Crystals of space group P-43m: band gaps

Calculations with G0W0@PBE in VASP 6.6.1 give the band gaps of the 9 crystals of space group P-43m shown in the table. The crystal structures were relaxed beforehand with PBE. Unlike the other quantities, the mean atomic mass is taken from the formula rather than calculated.

| crystal | band gap (eV) | mean atomic mass (u) |
|---|---|---|
| Na3LiCl4 | 8.0 | 27.2 |
| Zr3TiO8 | 5.1 | 37.5 |
| ScAl3N4 | 4.4 | 22.7 |
| Be4Se3S | 3.7 | 38.1 |
| Ga3AlN4 | 3.4 | 36.5 |
| Sc3GaN4 | 2.9 | 32.6 |
| GaIn3P4 | 1.1 | 67.3 |
| Si5Ge3 | 0.9 | 44.8 |
| Sn3As4 | 0.7 | 93.7 |

In most cases the mean atomic mass is lower where the band gap is larger. The tendency does not hold for Zr3TiO8 and Sc3GaN4: the band gap of Zr3TiO8 is larger (5.1 eV against 2.9 eV), while its mean atomic mass is higher (37.5 u against 32.6 u). The band gap ranges from 0.7 eV for Sn3As4 to 8.0 eV for Na3LiCl4.